This exercise uses 8 crystals that contain oxygen. Their Poisson's ratio, transverse speed of sound, formation energy and shear modulus come from calculations with MACE-MPA-0 in MACE 0.3.16.

```
crystal             structure  Poisson's ratio  transverse speed of sound (km/s)  formation energy (eV/atom)  shear modulus (GPa)
GdTiO3       cubic perovskite           0.3469                              3.20                       -3.20                   72
ScAl2BiO6               P-3m1           0.3131                              3.51                       -2.73                   70
Li4TaNb3O12                R3           0.2625                              3.33                       -2.70                   57
ZrGeO4                 Pmc2_1           0.3049                              3.10                       -2.51                   50
SiAsPO7                  P2_1           0.2457                              4.62                       -2.01                   83
Ca2Zn2CdO5                R3m           0.3983                              2.10                       -1.97                   19
Mg2CdCu3O6                 Cm           0.3974                              2.19                       -1.34                   23
CuBiO3                   R-3c           0.3127                              2.13                       -0.92                   34
```

Of all the crystals, CuBiO3 has the highest formation energy. It is -0.92 eV/atom. At the other end stands GdTiO3, with -3.20 eV/atom. The formation energy and the shear modulus mostly move in opposite ways. A crystal with a higher formation energy usually has a lower shear modulus. Compare SiAsPO7 and ScAl2BiO6. The formation energy is higher for SiAsPO7, -2.01 eV/atom against -2.73 eV/atom. Still, the shear modulus of SiAsPO7 is higher, 83 GPa against 70 GPa. CuBiO3 and Ca2Zn2CdO5 give a second exception. CuBiO3 has the higher formation energy, -0.92 eV/atom against -1.97 eV/atom. Yet its shear modulus is higher, at 34 GPa against 19 GPa for Ca2Zn2CdO5.

Keep in mind that calculations of this kind cannot tell us whether every crystal here can be made. Some are known only on paper.